The volume per atom and density of 12 crystals of space group I4/mmm were calculated with VASP 6.6.1 at the r2SCAN level and are collected in the table. The mean atomic mass is not a calculated result but follows from the formula.

| crystal | mean atomic mass (u) | volume per atom (Å³) | density (g/cm³) |
|---|---|---|---|
| YbNi2Ge2 | 87 | 15.840 | 9.135 |
| Sr3Ga2Se6 | 80 | 27.653 | 4.783 |
| Ca2Cu6P5 | 47 | 14.980 | 5.255 |
| Ag | 108 | 17.437 | 10.273 |
| BaCu2Se2 | 84 | 21.713 | 6.460 |
| In | 115 | 26.314 | 7.245 |
| Sc3Al2N5 | 26 | 10.352 | 4.152 |
| Sn4PbTe4Se | 127 | 31.768 | 6.646 |
| Ca2Ni6P5 | 45 | 13.493 | 5.559 |
| Sr2RuO4 | 49 | 13.621 | 5.926 |
| Ag3Pt4 | 158 | 16.060 | 16.306 |
| Ba2MgN2 | 65 | 23.725 | 4.577 |

Of these crystals, Sn4PbTe4Se has the largest volume per atom, at 31.768 Å³, whilst Sc3Al2N5 has the smallest volume per atom, at 10.352 Å³. On the whole, the volume per atom is larger where the mean atomic mass is higher. The tendency does not hold for Ag3Pt4 against Sr3Ga2Se6: the mean atomic mass is higher for Ag3Pt4 (158 u against 80 u), whereas its volume per atom is smaller (16.060 Å³ against 27.653 Å³). Likewise, YbNi2Ge2 has a higher mean atomic mass than Ba2MgN2 (87 u and 65 u respectively), although the volume per atom of YbNi2Ge2, 15.840 Å³, is smaller than that of Ba2MgN2, 23.725 Å³.